### Data on density and volume per atom for crystals that contain niobium

Listed below are 13 crystals that contain niobium with their density and volume per atom, as obtained from CHGNet 0.3.0 calculations in the chgnet package. Mean atomic mass: obtained from the formula, not computed.

\begin{tabular}{lrrrr}
\hline
crystal & structure & mean atomic mass (u) & density (g/cm³) & volume per atom (Å³) \\
\hline
Nb5Si3 & I4/mcm & 69 & 6.997 & 16.3 \\
BaNbO3 & cubic perovskite & 56 & 6.451 & 14.3 \\
NbC & NiAs type & 52 & 7.603 & 11.5 \\
Hf2TiNbO8 & Cm & 52 & 6.173 & 14.0 \\
Ba2ScNbO6 & P4/mmm & 51 & 5.810 & 14.5 \\
TaNbO5 & P2\_1/m & 51 & 5.882 & 14.3 \\
NbSi2 & P6\_222 & 50 & 5.591 & 14.8 \\
SrNbO3 & Pnma & 46 & 5.611 & 13.5 \\
TaNbV2O8 & P-4m2 & 42 & 5.467 & 12.8 \\
Sr2TiNbO6 & P4/mmm & 41 & 5.255 & 13.0 \\
NaNbO3 & R-3 & 33 & 4.016 & 13.6 \\
TiNbV2O8 & Cmmm & 31 & 4.661 & 11.0 \\
TiNbV2O8 & Immm & 31 & 4.657 & 11.0 \\
\hline
\end{tabular}

Across the table, the density ranges from 4.016 g/cm³ for NaNbO3 to 7.603 g/cm³ for NbC. A higher density mostly goes with a higher mean atomic mass in this set.

The tendency does not hold in every case. Compare NbC and BaNbO3: the former has the higher density (7.603 g/cm³ against 6.451 g/cm³), but its mean atomic mass is lower (52 u against 56 u). For BaNbO3 the volume per atom is 14.3 Å³, for NbC it is 11.5 Å³. This difference outweighs the higher mean atomic mass of BaNbO3 and makes BaNbO3 the less dense crystal. Among the 10 crystals that contain oxygen, the density averages 5.398 g/cm³. The other crystals average 6.730 g/cm³.